Table of band gap and formation energy for crystals of space group Cmmm that contain oxygen

Calculations with PBE, performed in VASP, yield the band gap and formation energy of the 12 crystals of space group Cmmm that contain oxygen listed below.

```
crystal     band gap (eV)  formation energy (eV/atom)
Ba2SrHf3O9          3.634                     -3.3967
Ba2YZn4O8           0.000                     -1.9612
HfTi3O8             1.931                     -3.1500
In3Ag5O4            0.000                     -0.4582
Ba2SrSn3O9          0.614                     -2.1714
Ba2SrZr3O9          3.180                     -3.2870
Ba2SrTi3O9          1.766                     -3.1325
ScTaN2O             1.455                     -1.9039
Na7InO4             0.000                     -1.0061
Zr2HfSiO8           2.475                     -3.1406
ScNbN2O             1.190                     -1.8323
Zr2HfPb3O9          2.390                     -2.4927
```

The formation energy and the band gap tend to move in opposite directions across the table. Of ScTaN2O and Ba2SrSn3O9, it is ScTaN2O that has the higher formation energy (-1.9039 eV/atom, against -2.1714 eV/atom for Ba2SrSn3O9). Its band gap, however, is larger: 1.455 eV against 0.614 eV.